Crystals of space group Immm: volume per atom, density and formation energy

Calculated volume per atom, density and formation energy of 14 crystals of space group Immm (PBE, GPAW 26.7.0). The mean atomic mass requires no calculation, only the formula. PBE usually gives volumes slightly larger than measured, and so densities slightly too low.

| crystal | mean atomic mass (u) | volume per atom (Å³) | density (g/cm³) | formation energy (eV/atom) |
|---|---|---|---|---|
| HfMoGe2 | 105 | 17.329 | 10.05 | −0.180 |
| ZrTa2C3 | 82 | 11.727 | 11.54 | −0.781 |
| Ta2MoSi6 | 70 | 14.419 | 8.01 | −0.424 |
| Ru2MoSi6 | 52 | 13.482 | 6.39 | −0.340 |
| ZrHfB4 | 52 | 10.115 | 8.56 | −1.021 |
| Al2Ga | 41 | 17.210 | 3.98 | 0.030 |
| Na2CuO2 | 28 | 13.558 | 3.47 | −1.028 |
| Ga4W | 93 | 17.734 | 8.67 | 0.257 |
| HfTa2C3 | 96 | 11.622 | 13.73 | −0.791 |
| Cs2ZrAsP | 93 | 41.289 | 3.72 | −0.275 |
| Cd3Se2S | 88 | 22.541 | 6.47 | −0.486 |
| TiTa2C3 | 74 | 10.909 | 11.31 | −0.787 |
| Al6NiRh2Ru3 | 61 | 13.328 | 7.58 | −0.824 |
| Sn3SbAs2 | 105 | 26.074 | 6.66 | −0.019 |

A larger volume per atom tends to go with a higher formation energy, with some exceptions. Na2CuO2 is an exception: its volume per atom is larger than that of TiTa2C3 (13.558 Å³ against 10.909 Å³), yet its formation energy is lower (−1.028 eV/atom against −0.787 eV/atom). Cs2ZrAsP and Al2Ga also depart from the tendency: the volume per atom of Cs2ZrAsP is larger (41.289 Å³ against 17.210 Å³), but its formation energy is lower (−0.275 eV/atom against 0.030 eV/atom).